For 8 crystals of space group F-43m that contain germanium I have put together the maximum instantaneous d-shell moment and maximum lasting d-shell moment below. None of these numbers are measured. They come from PBEsol+DMFT calculations run in w2dynamics. The structures were not relaxed with the same method. That step had been done with r2SCAN beforehand. The calculations assume a paramagnet at 600 K. The mean atomic mass column did not need any calculation, since it comes straight from the chemical formula.

| crystal | max. instantaneous moment of a d shell (μB) | mean atomic mass (u) | max. lasting moment of a d shell (μB) |
|---|---|---|---|
| MnCoAuGe | 3.892 | 95.87 | 3.79 |
| MnCoPtGe | 3.852 | 95.40 | 3.73 |
| MnCoRhGe | 3.817 | 72.35 | 3.68 |
| MnCoIrGe | 3.747 | 94.68 | 3.60 |
| Mn2CoGe | 3.532 | 60.36 | 3.33 |
| FeCoRuGe | 2.834 | 72.12 | 2.65 |
| Fe2CoGe | 2.708 | 60.81 | 2.49 |
| TiGeO4 | 1.206 | 30.75 | 0.00 |

Of the crystals in the table, MnCoAuGe has the largest maximum instantaneous d-shell moment (3.892 μB) and TiGeO4 the smallest maximum instantaneous d-shell moment (1.206 μB). Here the maximum lasting d-shell moment and the maximum instantaneous d-shell moment put the crystals in precisely the same order. If you separate out the 5 crystals that contain manganese, their mean maximum instantaneous d-shell moment is 3.768 μB, compared with 2.249 μB for the rest.